Volume per atom and density of crystals of space group F-43m

Listed below are 11 crystals of space group F-43m together with their volume per atom and density. The values come from PBE calculations performed in VASP 6.6.1. The mean atomic mass given in the table is derived from the composition alone.

| crystal | mean atomic mass (u) | volume per atom (Å³) | density (g/cm³) |
|---|---|---|---|
| LiTmH4 | 29.98 | 8.28 | 6.0 |
| RuB4As | 36.54 | 9.47 | 6.4 |
| WSi4B | 51.16 | 13.08 | 6.5 |
| Cr5Ru | 60.18 | 12.21 | 8.2 |
| Cu5Mo | 68.95 | 12.86 | 8.9 |
| Be3Te4 | 76.78 | 44.76 | 2.8 |
| ZrMoGe4 | 79.62 | 17.91 | 7.4 |
| PtIrSi4 | 83.27 | 14.23 | 9.7 |
| Sb2Se3 | 96.09 | 44.84 | 3.6 |
| MgSb4Se | 98.39 | 28.03 | 5.8 |
| La4TaO | 125.43 | 28.33 | 7.4 |

- The volumes per atom range from 8.28 Å³ for LiTmH4 to 44.84 Å³ for Sb2Se3.
- The volumes per atom and mean atomic masses broadly follow each other: where the volume per atom is larger, the mean atomic mass is mostly higher too.
- The trend does not hold for Be3Te4 and PtIrSi4. Although the volume per atom of Be3Te4 is larger (44.76 Å³ compared with 14.23 Å³), its mean atomic mass of 76.78 u is lower than the 83.27 u of PtIrSi4.